### Results for point defects in crystals that contain silicon: density of states near the Fermi level, maximum atomic spin moment and defect formation energy

This table covers 6 point defects in crystals that contain silicon. For each it gives density of states near the Fermi level, maximum atomic spin moment and defect formation energy, as calculated with PBE using VASP 6.6.1.

| crystal | crystal structure | defect | DOS within 0.4 eV of the Fermi level (states/eV per atom) | max. spin moment of an atom (μB) | defect formation energy (eV) |
|---|---|---|---|---|---|
| GdPdRuSi2 | I-4m2 | Si-on-Pd antisite, cell of 25 atoms | 0.56 | 6.79 | 1.8 |
| Co2SiO4 | spinel | Si vacancy, cell of 27 atoms | 0.39 | 2.51 | 5.4 |
| CoNiSi | half-Heusler | Ni vacancy, cell of 23 atoms | 1.07 | 0.86 | -1.1 |
| Co2Ni2SiGe | Pm | Ni vacancy (next to 5 Co, 3 Ge, 3 Ni and 2 Si), cell of 23 atoms | 0.77 | 0.56 | 1.2 |
| VFeCoSi | F-43m | Co-on-Fe antisite, cell of 32 atoms | 0.64 | 1.09 | 0.1 |
| YTiSi | P4/nmm | Ti vacancy, cell of 23 atoms | 1.15 | 0.37 | 2.6 |

The density of states near the Fermi level and the maximum atomic spin moment tend to run opposite. A higher density of states near the Fermi level usually comes with a smaller maximum atomic spin moment. One exception is the Si-on-Pd antisite in GdPdRuSi2 against the Si vacancy in Co2SiO4. The Si-on-Pd antisite in GdPdRuSi2 has the higher density of states near the Fermi level (0.56 states/eV per atom against 0.39 states/eV per atom), but its maximum atomic spin moment is larger: 6.79 μB against 2.51 μB. Of these crystals, the Si-on-Pd antisite in GdPdRuSi2 has the largest maximum atomic spin moment, at 6.79 μB. The Ti vacancy in YTiSi has the smallest maximum atomic spin moment, at 0.37 μB. Defect energies are for neutral defects. Atoms are taken from or given to the pure elements.